Maximum shift of a host atom and defect formation energy of point defects in crystals that contain ruthenium

The table below gathers 9 point defects in crystals that contain ruthenium and gives their maximum shift of a host atom and defect formation energy, all calculated with MACE-MPA-0 in MACE.

```
crystal  crystal structure                                                                   defect  max. shift of a host atom (Å)  defect formation energy (eV)
HfRu                  Cmmm  H interstitial, −2% biaxial strain in the (110) plane, cell of 33 atoms                           0.12                           0.2
RhRu11                Amm2                                         H interstitial, cell of 37 atoms                           0.03                           0.3
Al2Ru               I4/mmm                                             Ru vacancy, cell of 26 atoms                           0.07                           0.6
RuSi             CsCl type                                         H interstitial, cell of 33 atoms                           0.14                           1.4
RuAs2                 Pnnm                                         N interstitial, cell of 25 atoms                           0.17                           2.1
RuWSi                P-62m                               Si vacancy (9-fold site), cell of 26 atoms                           0.28                           2.3
YRu3B2              P6/mmm                                              Y vacancy, cell of 35 atoms                           0.50                           3.4
Zr4Ru2N              Fd-3m                                        Ru interstitial, cell of 29 atoms                           0.96                           4.0
Ru                     fcc                                        Ru interstitial, cell of 28 atoms                           1.05                           6.8
```

The highest defect formation energy in the table belongs to the Ru interstitial in Ru, at 6.8 eV, while the H interstitial in HfRu sits at the other end with 0.2 eV. In most cases, the crystals with the larger maximum shift of a host atom are also the ones with the higher defect formation energy. The comparison between the H interstitial in HfRu and the H interstitial in RhRu11 breaks the pattern. The maximum shift of a host atom is 0.12 Å for the H interstitial in HfRu and 0.03 Å for the H interstitial in RhRu11, but the defect formation energy of the H interstitial in HfRu, 0.2 eV, is lower than the 0.3 eV found for the H interstitial in RhRu11. These are neutral defects, and their energies are measured against the pure elements with which atoms are exchanged.